**Table of crystals that contain rubidium with their maximum atomic spin moments**

For 7 crystals that contain rubidium, the table gives maximum atomic spin moments. Everything in it was computed with PBE+U in VASP. The mean atomic mass isn't a calculated result. It follows directly from the formula.

| crystal | max. spin moment of an atom (μB) | mean atomic mass (u) |
|---|---|---|
| Rb2LiGdCl6 (Fm-3m) | 6.8 | 55 |
| Cs2RbFeF6 (Fm-3m) | 4.4 | 52 |
| RbCoNiF6 (Imma) | 3.3 | 35 |
| Rb2Co2As2O7 (Imm2) | 2.9 | 42 |
| RbVSiO4 (Pna2_1) | 1.9 | 33 |
| RbMnTlO4 (P1) | 1.1 | 58 |
| RbSr2V3O10 (P4/mmm) | 0.0 | 36 |

I don't see any clear relation between the maximum atomic spin moment and the mean atomic mass in this table. The maximum atomic spin moment ranges from 0.0 μB for RbSr2V3O10 up to 6.8 μB for Rb2LiGdCl6.